Crystals of three elements, calculated degrees of spin polarisation near the Fermi level

The following values of degrees of spin polarisation near the Fermi level were calculated for 16 crystals of three elements with RPBE, using GPAW. The calculations used structures previously relaxed with PBEsol. The mean atomic mass is not a calculated result but follows from the formula.

```
crystal               degree of spin polarisation (%)  mean atomic mass (u)
TiTaO4 (Cmmm)                                    48.3                    49
MnCoO3 (R-3)                                     59.2                    32
TaVSe5 (I4mm)                                    14.3                    90
MnCoB2 (Pmn2_1)                                  48.0                    34
MnCoS (half-Heusler)                             99.6                    49
Mn3SnC (Pm-3m)                                   39.0                    59
CoPd3Ge2 (Amm2)                                  50.6                    87
Mn3Rh3Sn2 (P4mm)                                  2.5                    89
FeCoB2 (Pmn2_1)                                  68.6                    34
Mn3Co3Sn2 (P-4m2)                                58.4                    72
CeAuSn (P6_3mc)                                  95.4                   152
CrGaP (P-62m)                                     3.7                    51
Mn2Co3Pd (P3m1)                                  35.6                    66
MnRu2Si (Heusler)                                95.8                    71
CoNi2Pd3 (Amm2)                                  78.8                    83
CrAs2O6 (P-31m)                                  10.0                    33
```

Within this set, the mean atomic mass does not follow the degree of spin polarisation near the Fermi level in any clear way. The degree of spin polarisation near the Fermi level ranges from 2.5 % for Mn3Rh3Sn2 to 99.6 % for MnCoS.